### Work function and mean nearest-neighbour distance across films that contain copper

This table brings together 10 films that contain copper and reports their work function and mean nearest-neighbour distance, which we compute with PBEsol in VASP 6.6.1.

| crystal | crystal structure | film | work function (eV) | mean nearest-neighbour distance (Å) |
|---|---|---|---|---|
| Al2Cu(101) | I4/mcm | 5.6 Å | 4.48 | 2.4707 |
| Ni2Cu2Ag(001) | – | 12 Å, Ag at the surface | 4.60 | 2.4653 |
| Cu2Pt(010) | P2_1/m | 6.7 Å | 4.73 | 2.5061 |
| Ni2Cu2Au(001) | – | 12 Å, Au at the surface | 5.25 | 2.4688 |
| YCu(110) | CsCl type | 4.8 Å | 3.18 | 2.7207 |
| CuAu(100) | Pmmn | 7.0 Å | 4.88 | 2.5369 |
| Al9Ni2Cu7(10-10) | – | 7 Å, Ni at the surface | 4.37 | 2.4055 |
| SrCuPbO3(100) | Imm2 | 5.3 Å | 3.00 | 2.0711 |
| InCuO2(10-10) | R-3m | 5.7 Å | 5.59 | 1.8604 |
| AlCu2Ag2(110) | I4mm | 8.4 Å | 4.63 | 2.5320 |

Knowing the work function of a crystal here tells little about its mean nearest-neighbour distance. YCu(110) has the largest mean nearest-neighbour distance in the table, 2.7207 Å, and InCuO2(10-10) the smallest, 1.8604 Å.